### Calculated density and mean nearest-neighbour distance of crystals of space group I-4m2

For 8 crystals of space group I-4m2 we compute the density and mean nearest-neighbour distance with PBE in GPAW 26.7.0. The table gives the values. The formula fixes the mean atomic mass, so this column is not a calculated result.

| crystal | mean atomic mass (u) | density (g/cm³) | mean nearest-neighbour distance (Å) |
|---|---|---|---|
| Al3Sb2As | 67 | 3.98 | 2.6041 |
| CsGa3 | 86 | 5.17 | 2.8853 |
| AlIn2As2N | 70 | 5.19 | 2.3682 |
| Ga2GeTe4 | 103 | 6.14 | 2.8251 |
| InGeBiTe4 | 130 | 6.54 | 2.9454 |
| CaZrAu2Se4 | 105 | 7.01 | 2.7371 |
| GePb3C2 | 120 | 8.45 | 2.4274 |
| W4BS | 130 | 15.01 | 2.2418 |

The density and the mean atomic mass tend to move together: where the density is higher, the mean atomic mass is usually higher too. A comparison of GePb3C2 and InGeBiTe4 runs against this tendency. GePb3C2 has the higher density of the two (8.45 g/cm³ against 6.54 g/cm³), while its mean atomic mass (120 u) is lower than that of InGeBiTe4 (130 u). The crystal InGeBiTe4 is less dense than GePb3C2 even though its atoms are heavier. The reason is that they take up more room, 32.92 Å³ per atom against 23.52 Å³, and density is the mean atomic mass divided by the volume per atom. W4BS gives the highest density, 15.01 g/cm³. At the other end, Al3Sb2As gives 3.98 g/cm³. As a rule, PBE yields volumes a little above the measured ones and densities a little below them. Whether each crystal can be made lies outside what these calculations show, and some exist only on paper.